**Change in volume per atom and gap between filled and empty levels of point defects in crystals that contain oxygen**

Below are 13 point defects in crystals that contain oxygen. For each one the change in volume per atom and gap between filled and empty levels were calculated with r2SCAN, using the unnamed code.

```
crystal	crystal structure	defect	change in volume (%)	gap between filled and empty levels (eV)
Bi2O3	P31c	6.25% Cd	-0.4	0.000
ZnCdO2	P3m1	Sn-doped, cell of 48 atoms	0.4	0.000
BaTiO3	Amm2	Cs-doped, cell of 40 atoms	1.7	0.000
ZrO2	rutile	La-doped, cell of 24 atoms	4.6	0.000
ZrHfO4	P-4m2	25% Y	2.3	0.000
ScGaO3	R3c	12.5% Sn	1.2	0.000
Y2Si2O7	C2/m	25% Ga	3.5	0.054
BaLa2PdO5	P4/mbm	Cl-doped, cell of 36 atoms	3.6	0.906
BaSnO3	cubic perovskite	4.17% S	3.3	0.913
Ta2O5	Pmmn	6.25% Cr	-1.0	1.129
Ni2SiO4	spinel	Cr-doped, cell of 28 atoms	1.8	1.261
GeO2	P3_121	4.17% Se	4.9	2.519
Sc2Ge2O7	C2/m	S-doped, cell of 33 atoms	1.8	4.214
```

Is the change in volume per atom related to the gap between filled and empty levels here? The table shows no clear link. The change in volume per atom ranges from −1.0 % for Ta2O5 with 6.25% Cr to 4.9 % for GeO2 with 4.17% Se.